This table summarizes calculated values of transverse speed of sound and volume per atom for 11 crystals that contain zirconium. Each value comes from rigid-ion Morse, as implemented in LAMMPS 22 Jul 2025.

```
crystal     structure  transverse speed of sound (km/s)  volume per atom (Å³)
ZrSi2SnO8       I-4m2                               4.5                  10.8
Sc2ZrO5        Cmc2_1                               4.4                  13.7
ZrTiSiSnO8        P-1                               4.8                  10.8
BaSrZrTiO6       Pmmm                               4.1                  13.5
BaSrZrTiO6     P4/nmm                               4.0                  13.4
Zr2SiGeO8       I-4m2                               4.4                  11.4
Ba2SrZr3O9     P4/mmm                               4.2                  14.6
Zr2TiSiO8        Cmm2                               5.2                  11.1
SrZrO3           Pnma                               4.1                  14.0
BaCaZr2O6       Fm-3m                               4.4                  14.4
Sr3ZrTi2O9     P4/mmm                               4.5                  12.9
```

Crystals with a higher transverse speed of sound tend to have a smaller volume per atom. Among the departures from this tendency is BaCaZr2O6. Its transverse speed of sound of 4.4 km/s exceeds the 4.0 km/s of BaSrZrTiO6 (P4/nmm), whereas its volume per atom (14.4 Å³) is larger than the 13.4 Å³ found for BaSrZrTiO6 (P4/nmm). At one end of the range stands Zr2TiSiO8, with a transverse speed of sound of 5.2 km/s, and at the other BaSrZrTiO6 (P4/nmm), with 4.0 km/s.